Here I collect 16 crystals of space group I4mm that contain titanium and give their Young's modulus, mean nearest-neighbour distance and transverse speed of sound, each calculated with PET-OMat-S using UPET 0.3.1.

| crystal | Young's modulus (GPa) | mean nearest-neighbour distance (Å) | transverse speed of sound (km/s) |
|---|---|---|---|
| Li4ZrTi3 | 42.08 | 2.86 | 2.433 |
| TiTaWC3 | 445.79 | 2.14 | 3.889 |
| ZrHfTiN3 | 349.12 | 2.19 | 3.954 |
| ZrTi3NbN5 | 349.34 | 2.12 | 4.659 |
| Ti7C3N4 | 424.29 | 2.12 | 5.808 |
| HfTi3CrN5 | 349.97 | 2.08 | 4.326 |
| Ti2NbCN2 | 400.61 | 2.12 | 5.135 |
| Li4Zr3Ti | 41.73 | 3.00 | 2.206 |
| HfTiSnN3 | 228.53 | 2.22 | 3.200 |
| Ti2Ta2VN5 | 337.69 | 2.11 | 3.678 |
| HfTiNbN3 | 309.77 | 2.16 | 3.606 |
| ZrTiNbN3 | 291.70 | 2.15 | 4.037 |
| Hf2TiNb2C5 | 432.19 | 2.22 | 4.376 |
| TiTaNb5N7 | 299.92 | 2.18 | 3.607 |
| Ti3CrMoN5 | 278.84 | 2.08 | 4.088 |
| HfTiVN3 | 344.66 | 2.07 | 3.966 |

The highest transverse speed of sound in the table belongs to Ti7C3N4, at 5.808 km/s, and the lowest to Li4Zr3Ti, at 2.206 km/s. A higher transverse speed of sound usually goes with a higher Young's modulus here.

Compare ZrTi3NbN5 with TiTaWC3. Although ZrTi3NbN5 has the higher transverse speed of sound, 4.659 km/s against 3.889 km/s, its Young's modulus of 349.34 GPa is lower than that of TiTaWC3, 445.79 GPa. Another case I want to point out involves Ti3CrMoN5 and Ti2Ta2VN5. I obtain a transverse speed of sound of 4.088 km/s for Ti3CrMoN5 and 3.678 km/s for Ti2Ta2VN5, so Ti3CrMoN5 has the higher transverse speed of sound. The Young's modulus of Ti3CrMoN5, however, is lower, with 278.84 GPa for Ti3CrMoN5 against 337.69 GPa for Ti2Ta2VN5.